**Band gap, work function, mean nearest-neighbour distance and surface energy of films with (100) faces that contain tin: calculated values**

The following table gives calculated values of the band gap, work function, mean nearest-neighbour distance and surface energy for 10 films with (100) faces that contain tin. All calculations were carried out with r2SCAN in VASP.

<table>
<tr><th>crystal</th><th>crystal structure</th><th>film</th><th>band gap (eV)</th><th>work function (eV)</th><th>mean nearest-neighbour distance (Å)</th><th>surface energy (J/m²)</th></tr>
<tr><td>PdSn(100)</td><td>Pnma</td><td>6.1 Å</td><td>0.00</td><td>4.35</td><td>2.653</td><td>1.194</td></tr>
<tr><td>CuAgAu2Sn2(100)</td><td>Immm</td><td>6.0 Å</td><td>0.00</td><td>4.49</td><td>2.703</td><td>0.748</td></tr>
<tr><td>SrSnP(100)</td><td>P4/nmm</td><td>8.6 Å</td><td>0.00</td><td>3.29</td><td>2.631</td><td>0.751</td></tr>
<tr><td>Si4SnC(100)</td><td>Imm2</td><td>5.4 Å</td><td>0.00</td><td>5.07</td><td>2.129</td><td>1.013</td></tr>
<tr><td>SnPbTeS(100)</td><td>Pmmn</td><td>6.5 Å</td><td>0.00</td><td>4.05</td><td>2.850</td><td>0.474</td></tr>
<tr><td>BaAu2Sn2(100)</td><td>P4/nmm</td><td>4.8 Å</td><td>0.00</td><td>3.41</td><td>2.835</td><td>0.598</td></tr>
<tr><td>Si2GeSnC2(100)</td><td>I-4m2</td><td>5.2 Å</td><td>0.00</td><td>5.08</td><td>2.014</td><td>1.555</td></tr>
<tr><td>GeSn(100)</td><td>C2/m</td><td>8.1 Å</td><td>0.00</td><td>4.22</td><td>2.659</td><td>0.426</td></tr>
<tr><td>Cu3Sn(100)</td><td>Pmmn</td><td>8.5 Å</td><td>0.00</td><td>4.67</td><td>2.601</td><td>0.979</td></tr>
<tr><td>CuAg2Sn(100)</td><td>Pmmn</td><td>4.6 Å</td><td>0.00</td><td>4.46</td><td>2.780</td><td>0.755</td></tr>
</table>

Of all the crystals listed, SnPbTeS(100) had the largest mean nearest-neighbour distance and Si2GeSnC2(100) the smallest. In most cases, a crystal with a larger mean nearest-neighbour distance than another had a lower surface energy.

This did not hold for PdSn(100) and Cu3Sn(100). The mean nearest-neighbour distance of PdSn(100) was larger (2.653 Å against 2.601 Å), while its surface energy was higher (1.194 J/m² against 0.979 J/m²). The mean nearest-neighbour distance of PdSn(100), 2.653 Å, lay close to that of GeSn(100), 2.659 Å. Their surface energy, on the other hand, was clearly different: 1.194 J/m² against 0.426 J/m².